### Computed lattice parameter c and shear modulus for crystals of space group F222 that contain germanium

This memo covers 7 crystals of space group F222 that contain germanium. Their lattice parameter c and shear modulus come from SevenNet-l3i5 calculations run in SevenNet and are given in the table that follows.

```
crystal      c (Å)  shear modulus (GPa)
TiVSi2Ge2   8.5520                71.50
VSiGe       8.5769                78.23
MoSiGe      8.7804                62.51
TiTaSi2Ge2  8.7932                78.14
TiWSi2Ge2   8.7958                67.90
TiVGe4      8.7995                52.12
ScTaGe4     9.2553                56.09
```

In most rows, a larger lattice parameter c is paired with a lower shear modulus. Treat this as a tendency, not a rule. When VSiGe and TiVSi2Ge2 are compared, the tendency is reversed: VSiGe has the larger lattice parameter c, 8.5769 Å against 8.5520 Å, yet its shear modulus is higher, 78.23 GPa against 71.50 GPa. TiTaSi2Ge2 and TiVGe4 have nearly the same lattice parameter c (8.7932 Å and 8.7995 Å), but clearly different shear modulus: 78.14 GPa against 52.12 GPa.